# Point defects in crystals that contain tungsten, calculated maximum gap near the Fermi level, outward shift of the neighbours and defect formation energy

Below are maximum gap near the Fermi level, outward shift of the neighbours and defect formation energy for 15 point defects in crystals that contain tungsten. These are calculated values, obtained with PBE+D3(BJ) in VASP.

```
crystal    crystal structure                                              defect  max. gap near the Fermi level (eV)  mean outward shift of neighbours (Å)  defect formation energy (eV)
W2TeSe3                 P3m1   Te-on-W antisite (next to 6 Se), cell of 24 atoms                                0.29                                  0.15                          4.72
WSe2                P6_3/mmc                  Se-on-W antisite, cell of 24 atoms                                0.37                                  0.08                          5.64
W2Mo2SeS7                 Cm    Se-on-W antisite (next to 6 S), cell of 24 atoms                                0.47                                  0.07                          6.01
W2MoSe2S4                 Cm    Se-on-S antisite (site 1 of 4), cell of 27 atoms                                0.81                                  0.01                          0.60
WMo3S8                  Pmm2    W-on-Mo antisite (site 1 of 3), cell of 24 atoms                                0.80                                  0.00                          0.19
W4MoSe5S5                 Cm    S-on-Se antisite (site 4 of 5), cell of 30 atoms                                0.87                                 -0.01                         -0.59
W4TeS7                  P3m1           S vacancy (site 3 of 7), cell of 35 atoms                                0.33                                 -0.02                          3.57
WMoSeS3                 P3m1                  S-on-Se antisite, cell of 24 atoms                                0.79                                 -0.02                         -0.56
W4Se3S5                   Cm    S-on-Se antisite (site 3 of 3), cell of 24 atoms                                0.88                                 -0.02                         -0.58
WSeS                   P-6m2    S-on-Se antisite (site 1 of 2), cell of 36 atoms                                0.64                                 -0.03                         -0.63
WMo3Se2S6               Pmm2  S vacancy (next to 1 Mo and 2 W), cell of 23 atoms                                0.27                                 -0.03                          3.55
W2Mo2Se7S               P3m1    S-on-Se antisite (site 2 of 7), cell of 36 atoms                                0.55                                 -0.04                         -0.47
W4SeS7                    Cm           S vacancy (site 5 of 7), cell of 23 atoms                                0.56                                 -0.04                          3.44
W3MoS8                 P-6m2           S vacancy (site 1 of 4), cell of 47 atoms                                0.40                                 -0.05                          3.45
W4TeSe7                   Cm          Se vacancy (site 3 of 7), cell of 23 atoms                                0.44                                 -0.08                          3.32
```

The maximum gap near the Fermi level and the defect formation energy tend to move in opposite directions in this table. An exception: the Se-on-W antisite in W2Mo2SeS7 has a larger maximum gap near the Fermi level than the S vacancy in WMo3Se2S6 (0.47 eV against 0.27 eV), yet its defect formation energy of 6.01 eV is higher than the 3.55 eV of the S vacancy in WMo3Se2S6. Another case is the Se-on-S antisite in W2MoSe2S4 compared with the S-on-Se antisite in WSeS. The Se-on-S antisite in W2MoSe2S4 has the larger maximum gap near the Fermi level of the two, 0.81 eV, while the S-on-Se antisite in WSeS has 0.64 eV. However, the defect formation energy of the Se-on-S antisite in W2MoSe2S4 is 0.60 eV, which is higher than the value for the S-on-Se antisite in WSeS, -0.63 eV. Mean maximum gap near the Fermi level: 0.35 eV for the 3 crystals that contain tellurium, 0.62 eV for the rest. The maximum gap near the Fermi level is 0.55 eV for the S-on-Se antisite in W2Mo2Se7S and 0.56 eV for the S vacancy in W4SeS7, almost equal. The defect formation energy, however, is -0.47 eV and 3.44 eV. The S-on-Se antisite in W4Se3S5 and the S vacancy in WMo3Se2S6 mark the two ends of the maximum gap near the Fermi level range. The value is 0.88 eV for the S-on-Se antisite in W4Se3S5 and 0.27 eV for the S vacancy in WMo3Se2S6. The defects are neutral. Their energies are for atoms exchanged with the pure elements.